The table below lists the volume per atom, Debye temperature and Young's modulus of 12 crystals of space group Pmn2_1, as calculated with SevenNet-l3i5 in SevenNet 0.13.0.

```
crystal    volume per atom (Å³)  elastic Debye temperature (K)  Young's modulus (GPa)
PbSO4                     15.80                          234.4                   42.2
Mg2GaAgS4                 22.63                          283.9                   50.5
La2SeSO                   24.40                          228.0                   57.8
LuTaO4                    21.32                          243.7                   61.5
InNi2Bi                   17.73                          199.1                   68.2
Cu2HgSiO4                 12.60                          277.7                   70.5
SiGe2                     22.48                          339.1                   91.6
NiRuGe2                   14.49                          323.6                  131.9
Zr2SO3                    12.34                          420.1                  134.4
SrRu2PbO6                 12.66                          371.4                  140.9
Ca2Zr2SO5                 14.89                          510.6                  153.2
ZrGeO4                    11.52                          607.5                  241.9
```

The Young's modulus ranges from 42.2 GPa for PbSO4 to 241.9 GPa for ZrGeO4. A higher Debye temperature is usually accompanied by a higher Young's modulus in this table. Not every pair follows the trend. Mg2GaAgS4, whose Debye temperature is higher than that of InNi2Bi (283.9 K versus 199.1 K), has a Young's modulus of 50.5 GPa, which is lower than the 68.2 GPa found for InNi2Bi. The 3 crystals that contain zirconium have a mean Young's modulus of 176.5 GPa, compared with 79.5 GPa for the others.